Point defects in crystals that contain tin compared by distance to the site's neighbours, change in volume per atom and density of states near the Fermi level

The table lists the distance to the site's neighbours, change in volume per atom and density of states near the Fermi level of 14 point defects in crystals that contain tin, calculated with PBE+D3(BJ) in VASP.

```
crystal     crystal structure                                                              defect  mean distance to neighbours (Å)  change in volume (%)  DOS within 0.4 eV of the Fermi level (states/eV per atom)
TiPtSnSe6                P3m1                                          As-doped, cell of 36 atoms                            2.667                  -1.1                                                      0.356
TiSnSe4                 P-3m1                                          In-doped, cell of 24 atoms                            2.741                   1.8                                                      0.262
NbSn3Se2S6              P-3m1                                           I-doped, cell of 36 atoms                            3.041                   2.0                                                      0.295
SnO                    P4/nmm                                                              25% In                            2.274                  -3.8                                                      0.171
HfSn3Se8                 P2/m                                           S-doped, cell of 24 atoms                            2.610                  -0.7                                                      0.141
HfSnTeSe3                P3m1                                                            8.33% Cl                            2.808                   0.7                                                      0.243
NbSnS4                  P-3m1                                          Te-doped, cell of 24 atoms                            2.819                   2.8                                                      0.309
Sn2TeSe2S                P3m1  As-doped, −1% biaxial strain in the (0001) plane, cell of 24 atoms                            2.718                  -0.6                                                      0.254
GeSn3C2                  P3m1                                                             12.5% N                            2.276                   0.8                                                      0.246
TaSn2Se6                P-3m1                                          Sb-doped, cell of 36 atoms                            2.739                   0.2                                                      0.299
ZrSnSe4                  P2/m                                           P-doped, cell of 24 atoms                            2.607                  -1.0                                                      0.286
HfSnSe4                  P2/m                                          As-doped, cell of 24 atoms                            2.672                   0.5                                                      0.199
Sn4TeS7                  P3m1                                                              25% Al                            2.434                  -6.5                                                      0.316
Sn2Te2SeS                P3m1                                           I-doped, cell of 24 atoms                            3.102                   1.3                                                      0.351
```

There is a general tendency for the distance to the site's neighbours to be larger where the change in volume per atom is larger. The tendency does not hold for GeSn3C2 with 12.5% N and As-doped TiPtSnSe6. The change in volume per atom of GeSn3C2 with 12.5% N, 0.8 %, is larger than that of As-doped TiPtSnSe6, -1.1 %, but its distance to the site's neighbours, 2.276 Å, is smaller than the 2.667 Å of As-doped TiPtSnSe6. A further case is given by Te-doped NbSnS4, whose change in volume per atom is 2.8 % and thus larger than that of I-doped Sn2Te2SeS (1.3 %). Its distance to the site's neighbours, however, is smaller: 2.819 Å for Te-doped NbSnS4 against 3.102 Å for I-doped Sn2Te2SeS.